## A table of minimum direct gap, lattice parameter a and density for crystals with the wurtzite structure

This table summarizes minimum direct gap, lattice parameter a and density of 8 crystals with the wurtzite structure, as computed at the vdW-DF-cx level with SIESTA 5.4.2. The formula alone determines the mean atomic mass listed in the table.

```
crystal  minimum direct gap (eV)  a (Å)  mean atomic mass (u)  density (g/cm³)
CdTe                        0.82   4.60                 120.0            5.804
LiI                         4.54   4.58                  66.9            3.295
MgSe                        2.69   4.27                  51.6            3.170
ZnSe                        1.40   4.04                  72.2            5.143
BeTe                        3.43   3.97                  68.3            5.062
ZnS                         2.43   3.80                  48.7            4.156
ZnO                         0.92   3.26                  40.7            5.598
BN                          8.33   2.56                  12.4            3.444
```

Across the set, lattice parameter a spans 2.56 Å (BN) to 4.60 Å (CdTe). Where the lattice parameter a is larger, the mean atomic mass is usually higher too. This does not hold for LiI and ZnSe: LiI has the larger lattice parameter a (4.58 Å against 4.04 Å), but its mean atomic mass is lower (66.9 u against 72.2 u). An additional deviation involves MgSe and BeTe. Despite a larger lattice parameter a of 4.27 Å against 3.97 Å for BeTe, MgSe has a mean atomic mass of 51.6 u, which is lower than the value of 68.3 u for BeTe. The series ZnO 3.26 Å, ZnS 3.80 Å, ZnSe 4.04 Å shows lattice parameter a growing with every step down the group.